A comparison of effective hole mass, effective electron mass and mean nearest-neighbour distance among crystals of four elements

For 17 crystals of four elements, the effective hole mass, effective electron mass and mean nearest-neighbour distance were calculated with PBE using VASP, and the results are collected in the following table.

```
crystal             hole mass (mₑ)  electron mass (mₑ)  mean nearest-neighbour distance (Å)
K2CuBiBr6 (Fm-3m)              0.4               0.282                                 2.92
Sc2GeTe3Se (Imm2)              0.4               0.461                                 2.79
CdPbSeS (Cm)                   0.7               0.535                                 2.67
Al5GaSb5P (Pm)                 0.2               0.106                                 2.59
AlIn4AsP4 (Cm)                 0.1               0.055                                 2.51
Zn3Cd2HgS6 (P1)                0.3               0.127                                 2.41
ScInCdC2 (P-4m2)               0.9               0.211                                 2.41
Hf2AsClO2 (P2_1)               0.6               0.942                                 2.24
ScAlGaN3 (Cmmm)                0.4               0.244                                 2.08
MgZnCd2O4 (Amm2)               0.4               0.155                                 2.04
Y2AlGaN4 (Pmm2)                0.5               0.601                                 2.04
HfTi2Pb3O9 (P4mm)              0.6               0.928                                 2.04
BaHfAl2O6 (R3)                 1.3               0.428                                 2.00
Zn3AlGaO6 (R3m)                1.1               0.240                                 1.96
LuAl2FeO6 (R32)                0.8               1.637                                 1.93
Li4AlGa3O8 (P-3m1)             1.4               0.367                                 1.83
SrMgC2O6 (Pmc2_1)              2.5               1.479                                 1.50
```

Of the crystals listed, SrMgC2O6 has the largest effective hole mass (2.5 mₑ), while the smallest effective hole mass belongs to AlIn4AsP4 (0.1 mₑ). On the whole, the mean nearest-neighbour distance runs against the effective hole mass, with crystals of larger effective hole mass mostly showing a smaller mean nearest-neighbour distance. Comparing CdPbSeS with ScAlGaN3 shows a departure from the tendency: CdPbSeS has the larger effective hole mass (0.7 mₑ versus 0.4 mₑ) but the larger mean nearest-neighbour distance (2.67 Å versus 2.08 Å). ScInCdC2 and MgZnCd2O4 also go against the tendency. Although the effective hole mass of ScInCdC2 is larger (0.9 mₑ compared with 0.4 mₑ for MgZnCd2O4), its mean nearest-neighbour distance of 2.41 Å is larger than the 2.04 Å found for MgZnCd2O4. The 8 crystals that contain oxygen have a mean effective hole mass of 1.1 mₑ, while the mean for the remaining crystals is 0.4 mₑ.